# On the density of states near the Fermi level and volume per atom of crystals of space group I4/mmm that contain molybdenum

Here I collect 8 crystals of space group I4/mmm that contain molybdenum together with their density of states near the Fermi level and volume per atom. All values come from my own r2SCAN calculations in VASP 6.6.1.

| crystal | DOS within 0.2 eV of the Fermi level (states/eV per atom) | volume per atom (Å³) |
|---|---|---|
| HfMo3N4 | 0.631 | 10.5 |
| Sr2MoO4 | 0.335 | 14.1 |
| Ta2MoSi6 | 0.211 | 14.1 |
| Ta2Mo5 | 0.478 | 16.3 |
| WMo2 | 0.512 | 15.8 |
| W2MoSi6 | 0.072 | 13.4 |
| TaMo2 | 0.406 | 16.4 |
| Ru2Mo | 1.236 | 14.3 |

- At one end of the range in volume per atom stands TaMo2 with 16.4 Å³, at the other HfMo3N4 with 10.5 Å³.
- A plot of volume per atom against density of states near the Fermi level for these crystals would show no clear trend.
- The mean volume per atom is 15.6 Å³ for the 3 crystals that contain tantalum and 13.6 Å³ for all others.